# Point defects in crystals that contain oxygen: gap between filled and empty levels and distance to the site's neighbours

The table lists 9 point defects in crystals that contain oxygen together with their gap between filled and empty levels and distance to the site's neighbours, as calculated with r2SCAN in the unnamed plane-wave code.

```
crystal    crystal structure                      defect  gap between filled and empty levels (eV)  mean distance to neighbours (Å)
In2Si2O7               Fd-3m   H-doped, cell of 44 atoms                                      0.00                           2.0111
AlGa2InO6                 R3  Si-doped, cell of 40 atoms                                      0.00                           1.8523
Mg3Zn2O5                R-3m  Ga-doped, cell of 40 atoms                                      0.00                           2.0629
ZnSnO3                   R-3                      25% Ta                                      0.00                           2.0166
Al2O3                   C2/m  Pb-doped, cell of 40 atoms                                      0.45                           2.1194
GeSnO4                  P2/c   N-doped, cell of 24 atoms                                      2.15                           2.0409
NbGaO4                  C2/m  Se-doped, cell of 36 atoms                                      2.32                           2.3622
SiO2                P4_12_12                     6.25% C                                      3.09                           1.8123
LaSbO4                  Pbcn  Ta-doped, cell of 48 atoms                                      3.92                           2.0021
```

Compare H-doped In2Si2O7 and Ta-doped LaSbO4. Their distance to the site's neighbours values, 2.0111 Å and 2.0021 Å, are nearly equal, whereas their gap between filled and empty levels values, 0.00 eV and 3.92 eV, are clearly apart. Knowing the distance to the site's neighbours of a crystal in this table tells us little about its gap between filled and empty levels.